For 6 crystals of space group C2, the table gives the band gaps. These values come from calculations with PBE0@PBE, carried out in GPAW. The crystal structures were relaxed beforehand with PBEsol. Unlike the other columns, the mean atomic mass needs no calculation beyond the chemical formula.

| crystal | band gap (eV) | mean atomic mass (u) |
|---|---|---|
| Pb2TeS | 1.21 | 144 |
| BaLaBiCl8 | 5.21 | 70 |
| GeSnSe2S2 | 3.19 | 69 |
| AgAsO2 | 4.31 | 54 |
| Li2TaNbO6 | 6.47 | 38 |
| Si3CO8 | 8.66 | 19 |

- No crystal in the table exceeds Si3CO8 in band gap, which reaches 8.66 eV there, and none falls below Pb2TeS, at 1.21 eV.
- As a rule, though not a strict one, the crystals with a higher mean atomic mass are those with a smaller band gap.
- The tendency does not always hold. For BaLaBiCl8 the mean atomic mass is 70 u, for GeSnSe2S2 it is 69 u. The band gap of BaLaBiCl8 is 5.21 eV, which is larger than the 3.19 eV of GeSnSe2S2.
- The mean band gap is 6.48 eV for the 3 crystals that contain oxygen and 3.20 eV for all the others.

Whether all of these crystals can be made is not something such calculations reveal. Some of them exist only on paper.